The table below lists the surface energy and band gap of 7 films with (111) faces, all calculated with r2SCAN in GPAW.

| crystal | crystal structure | film | surface energy (J/m²) | band gap (eV) |
|---|---|---|---|---|
| K2Te(111) | antifluorite | 4.8 Å | 0.16 | 2.47 |
| Na2S(111) | antifluorite | 11.3 Å | 0.30 | 2.97 |
| Ba2Si(111) | antifluorite | 9.3 Å | 0.34 | 0.40 |
| CdF2(111) | fluorite | 15.6 Å | 0.47 | 3.89 |
| MgAg3(111) | Cu3Au type | 9.4 Å | 0.92 | 0.00 |
| Sc(111) | fcc | 5.4 Å | 1.23 | 0.00 |
| CoSi2(111) | fluorite | 15.3 Å | 1.64 | 0.00 |

Here the band gap and the surface energy tend to move in opposite directions. Not every pair follows this. Although CdF2(111) has a larger band gap than K2Te(111) (3.89 eV against 2.47 eV), its surface energy is higher (0.47 J/m² against 0.16 J/m²).